I ran PBE calculations in the unnamed plane-wave code on 11 crystals of space group P3m1 that contain carbon, and the table below collects their formation energy and volume per atom. Unlike the other columns, the mean atomic mass follows from the formula alone.

```
crystal      mean atomic mass (u)  formation energy (eV/atom)  volume per atom (Å³)
NbSi5C6                        25                      -0.123                  11.1
Si8GeSn2C5                     37                       0.580                  15.4
Si5Ge2SnC4                     38                       0.341                  14.7
Si8Ge3Sn2C3                    45                       0.497                  18.8
Ta2NbSi3C6                     51                       0.019                  12.4
HfTa2Si3C6                     58                      -0.031                  12.7
HfNbCN                         74                      -0.704                  11.9
Hf5NbCN5                       89                      -1.451                  11.7
Sn3C                           92                       0.543                  24.5
HfC                            95                       0.008                  16.4
TaW3CN3                        98                      -0.342                  10.5
```

The volume per atom is largest for Sn3C and smallest for TaW3CN3, at 24.5 Å³ and 10.5 Å³ respectively. I see a tendency for a larger volume per atom to go with a higher formation energy. It is not without exceptions.

Compare Si8Ge3Sn2C3 with Si8GeSn2C5: Si8Ge3Sn2C3 has the larger volume per atom (18.8 Å³ versus 15.4 Å³), but a formation energy (0.497 eV/atom) that is lower than that of Si8GeSn2C5 (0.580 eV/atom). For the 4 entries that contain tin, the mean volume per atom comes to 18.4 Å³. For the others it is 12.4 Å³.